**Calculated mean nearest-neighbour distance, minimum direct gap, density and formation energy for crystals that contain aluminium**

Below are calculated values of the mean nearest-neighbour distance, minimum direct gap, density and formation energy for 8 crystals that contain aluminium, obtained with r2SCAN in VASP.

```
crystal             mean nearest-neighbour distance (Å)  minimum direct gap (eV)  density (g/cm³)  formation energy (eV/atom)
LaYAl2O6 (Imm2)                                  1.9829                      4.7              6.0                      -3.667
BeAl2C2 (P-3m1)                                  2.0206                      3.4              2.9                       0.117
ScAlBN3 (P3m1)                                   1.7629                      3.1              3.4                      -1.116
MgAl2SnO6 (R32)                                  1.9069                      2.3              5.1                      -2.694
AlSb (zinc blende)                               2.6776                      2.0              4.2                      -0.257
Al2InP2N (Imm2)                                  2.0980                      1.3              3.7                      -0.685
Sc2AlInN4 (P4mm)                                 2.1283                      0.8              5.4                      -1.335
Al4AsP2N (R3m)                                   2.2055                      0.3              2.9                      -0.653
```

At one end of the range sits BeAl2C2, whose formation energy is 0.117 eV/atom, and at the other end sits LaYAl2O6, with -3.667 eV/atom. There is a general tendency for the density to be lower where the formation energy is higher. AlSb and ScAlBN3 run against this tendency. Although the formation energy of AlSb is higher, -0.257 eV/atom as against -1.116 eV/atom, its density (4.2 g/cm³) is higher than that of ScAlBN3 (3.4 g/cm³).